This table holds calculated band gap, electron affinity and ionisation energy for 9 films with (001) faces that contain germanium. The calculations used PBE and were run in Quantum ESPRESSO 7.5.

```
crystal,crystal structure,film,band gap (eV),electron affinity (eV),ionisation energy (eV)
Si3Ge(001),Cmcm,"7.8 Å, H-capped",1.25,3.456,4.7
Si4Ge(001),C2/m,"8.3 Å, H-capped",1.51,3.523,5.0
Ge(001),P4_32_12,"8.9 Å, H-capped",1.30,3.837,5.1
GeTe(001),Pnma,6.4 Å,0.63,4.155,4.8
MgGeO3(001),C2/m,11.9 Å,2.58,4.541,7.1
Ga2Ge2O7(001),C2/c,13.9 Å,2.72,4.624,7.3
Ge5Se2O8(001),–,"9 Å, Se at the surface",1.18,5.138,6.3
SiGeO4(001),P2_1,7.1 Å,2.72,5.341,8.1
Ge5S2O8(001),–,"9 Å, S at the surface",1.48,5.456,6.9
```

In this set, Ge5S2O8(001) has the largest electron affinity and Si3Ge(001) the smallest electron affinity, with values of 5.456 eV and 3.456 eV. The ionisation energy and the electron affinity tend to move together in this set: crystals with a higher ionisation energy usually have a larger electron affinity.

The tendency does not hold for MgGeO3(001) and Ge5Se2O8(001). With 7.1 eV against 6.3 eV, MgGeO3(001) has the higher ionisation energy, but its electron affinity, 4.541 eV, is smaller than that of Ge5Se2O8(001), 5.138 eV. Ga2Ge2O7(001) and Ge5S2O8(001) likewise do not follow the tendency. With 7.3 eV against 6.9 eV, Ga2Ge2O7(001) has the higher ionisation energy, while its electron affinity, 4.624 eV, is smaller than the 5.456 eV of Ge5S2O8(001). Crystals that contain oxygen (5 of them) average 5.020 eV in electron affinity, while the others average 3.743 eV.